Calculation of band gap and formation energy for crystals of 5 elements

The band gap and formation energy of 11 crystals of 5 elements were obtained from optB88-vdW calculations performed with SIESTA and are collected in the table.

```
crystal      structure  band gap (eV)  formation energy (eV/atom)
Si3Ge4SnPbC         Cm            0.0                      0.3228
CsRbY2Cd2N4       P222            0.3                     -0.5700
CaGeSnPb5O2       Amm2            0.0                     -0.6686
Zr2HfMoC2N2         Pm            0.0                     -0.9697
CaMgInAgSe4        I-4            1.2                     -1.0019
BaSrLaRuO6          R3            0.3                     -2.7661
BaSrNbBiO6         I-4            2.4                     -2.8329
TiTaNbVO8         Pmm2            0.0                     -2.8455
KLiTaNbO6           C2            3.6                     -2.8907
KLaHfTiO6         Pmm2            2.2                     -3.6426
BaSrZrHfO6        Pmmm            3.3                     -3.7606
```

A pair with closely matching formation energies is formed by TiTaNbVO8 (-2.8455 eV/atom) and KLiTaNbO6 (-2.8907 eV/atom). Their band gaps are nevertheless clearly apart, at 0.0 eV and 3.6 eV. Crystals with a higher formation energy tend to have a smaller band gap. A departure from this tendency is seen for CsRbY2Cd2N4 and TiTaNbVO8. Although the formation energy of CsRbY2Cd2N4 (-0.5700 eV/atom) is higher than that of TiTaNbVO8 (-2.8455 eV/atom), its band gap is larger, at 0.3 eV against 0.0 eV. The 7 crystals that contain oxygen have a mean band gap of 1.7 eV, while the mean for the others is 0.4 eV.